# Density of states near the Fermi level and work function of films that contain carbon

The table below lists the density of states near the Fermi level and work function of 14 films that contain carbon, calculated with rev-vdW-DF2 in CP2K. Before the calculations, each structure was relaxed using PBEsol.

```
crystal         crystal structure                     film  DOS within 0.2 eV of the Fermi level (states/eV per atom)  work function (eV)
Ge2SnPb2C(100)              I-4m2                    6.2 Å                                                      0.441                3.97
Hf4NbC5(110)               I4/mmm                    6.9 Å                                                      0.155                4.11
Ti2BC(100)                 P2_1/m                   13.1 Å                                                      0.297                3.47
TiVC2(001)                      –   8 Å, Ti at the surface                                                      0.351                4.29
VWC2(001)                       –    8 Å, W at the surface                                                      0.538                4.64
Si3Ge2C(100)                I-4m2                    5.4 Å                                                      0.427                5.15
HfTaNbC3(010)                Imm2                    4.5 Å                                                      0.384                3.58
Ta2C(10-10)                     –  11 Å, Ta at the surface                                                      0.690                3.91
WSiC2(11-20)                  R3m                    7.7 Å                                                      0.403                4.75
Ta2NbC3(10-10)              P-3m1                   10.9 Å                                                      0.418                4.57
YNi2B2C(100)               I4/mmm                    7.0 Å                                                      0.482                4.35
ZrHfCN(11-20)                 R3m                    9.7 Å                                                      0.380                3.51
Ta3CN2(010)                  Amm2                   18.3 Å                                                      0.338                4.73
HfTaCN(11-20)                 R3m                    4.7 Å                                                      0.521                4.16
```

No clear trend connects the work function with the density of states near the Fermi level for these crystals. For the 3 entries that contain niobium, the density of states near the Fermi level averages 0.319 states/eV per atom. For all other entries it averages 0.443 states/eV per atom.